### Computed minimum direct gap and effective hole mass in crystals that contain selenium

For this exercise I calculated the minimum direct gap and effective hole mass of 8 crystals that contain selenium with r2SCAN+rVV10, running the unnamed code, and collected the results in the table below. Before these calculations, I relaxed the crystal structures with a different method, PBE+D3(BJ).

```
crystal     structure  minimum direct gap (eV)  hole mass (mₑ)
W2SeS3             Cm                     1.66           0.642
W2Mo2SeS7          Pm                     1.48           0.684
Ga6TeSe3S2         Cm                     1.31           0.309
SnSeS            C2/m                     1.25           0.743
Ga4TeSe3         P3m1                     0.86           0.219
InSe            P-6m2                     0.68           0.182
In4TeSe2S          Cm                     0.62           0.179
Ga2TeSe         P-6m2                     0.48           0.208
```

A larger minimum direct gap tends to come with a larger effective hole mass here, although the pattern is not strict. Among the exceptions I count W2SeS3 and SnSeS. Here the crystal with the larger minimum direct gap, W2SeS3 (1.66 eV against 1.25 eV), has the smaller effective hole mass (0.642 mₑ against 0.743 mₑ). No crystal in the table has a minimum direct gap above that of W2SeS3 (1.66 eV) or below that of Ga2TeSe (0.48 eV). Among the 5 crystals that contain sulfur, the minimum direct gap averages 1.26 eV. The remaining crystals average 0.67 eV.